# Crystals of space group Cmmm: formation energy, minimum optical phonon frequency and maximum zone-centre phonon frequency without LO shift

Calculations with PET-MAD-S 1.6 in UPET 0.3.1 provide the formation energy, minimum optical phonon frequency and maximum zone-centre phonon frequency without LO shift of 9 crystals of space group Cmmm, which are given in the table below.

| crystal | formation energy (eV/atom) | min. optical phonon at Γ (cm⁻¹) | max. phonon at Γ, no LO shift (cm⁻¹) |
|---|---|---|---|
| TiMo | -0.1001 | 169.63 | 236.44 |
| Cd6Te5Se | -0.4472 | -37.32 | 139.95 |
| V5Si | -0.2723 | 158.13 | 380.13 |
| KAl2TlCl8 | -1.6840 | -66.89 | 382.23 |
| Cs4Br3Cl | -2.1655 | 37.75 | 114.01 |
| LaSc2F9 | -4.2334 | -148.27 | 624.28 |
| ScTl4AgH8 | 0.3249 | -492.01 | 1704.04 |
| ZnCd3Se4 | -0.6248 | -66.89 | 232.66 |
| ZrTiN | -1.4278 | 41.56 | 574.23 |

The formation energy ranges from -4.2334 eV/atom for LaSc2F9 to 0.3249 eV/atom for ScTl4AgH8. In this table, the formation energy and the minimum optical phonon frequency show no clear relation.

A negative number in this phonon table stands for an imaginary frequency. It indicates that the crystal is not stable in the structure considered.